**The bulk modulus, transverse speed of sound, shear modulus and density of crystals of three elements**

The table covers 9 crystals of three elements. For each one it lists the bulk modulus, transverse speed of sound, shear modulus and density, as calculated in SIESTA with AM05.

| crystal | structure | bulk modulus (GPa) | transverse speed of sound (km/s) | shear modulus (GPa) | density (g/cm³) |
|---|---|---|---|---|---|
| Hg3PbS4 | P-43m | 61 | 1.2 | 11.00 | 7.08 |
| NbNiSi | half-Heusler | 192 | 3.4 | 79.39 | 6.75 |
| ZnIn2O4 | spinel | 146 | 3.0 | 57.97 | 6.57 |
| Ga2CdO4 | I-4 | 69 | 2.2 | 24.57 | 5.18 |
| MgSnN2 | R3m | 113 | 3.2 | 51.37 | 4.91 |
| LiNbO3 | R3c | 105 | 3.7 | 62.96 | 4.59 |
| CsK2P | Heusler | 17 | 1.7 | 8.88 | 3.00 |
| RbNa3F4 | Pm-3m | 39 | 2.8 | 22.94 | 2.93 |
| K4H3I | Pm-3m | 12 | 2.0 | 7.47 | 1.79 |

Of all the crystals listed, Hg3PbS4 has the highest density (7.08 g/cm³) and K4H3I the lowest (1.79 g/cm³). On the whole, bulk modulus and density move in the same direction here. Crystals with a higher bulk modulus mostly show a higher density. MgSnN2 and Hg3PbS4 run against this: MgSnN2 has the higher bulk modulus (113 GPa against 61 GPa), yet its density is lower (4.91 g/cm³ against 7.08 g/cm³).